## The minimum direct gap and lattice thermal conductivity at 300 K of crystals of space group P-3m1 that contain phosphorus

In the table, 7 crystals of space group P-3m1 that contain phosphorus appear with their minimum direct gap and lattice thermal conductivity at 300 K. Each value was calculated with PBEsol in VASP.

| crystal | minimum direct gap (eV) | lattice thermal conductivity at 300 K (W/(m K)) |
|---|---|---|
| Mg3P2 | 1.76 | 3.03 |
| SrCd2P2 | 0.78 | 4.15 |
| BaMg2P2 | 1.70 | 5.90 |
| BaZn2P2 | 0.80 | 6.23 |
| CaZn2P2 | 1.02 | 6.83 |
| CaMg2P2 | 2.35 | 7.50 |
| SrZn2P2 | 0.89 | 8.71 |

We found no clear connection between lattice thermal conductivity at 300 K and minimum direct gap among these crystals. We split the table into the 3 crystals that contain magnesium and the others. The mean minimum direct gap was 1.94 eV for the first group and 0.87 eV for the second.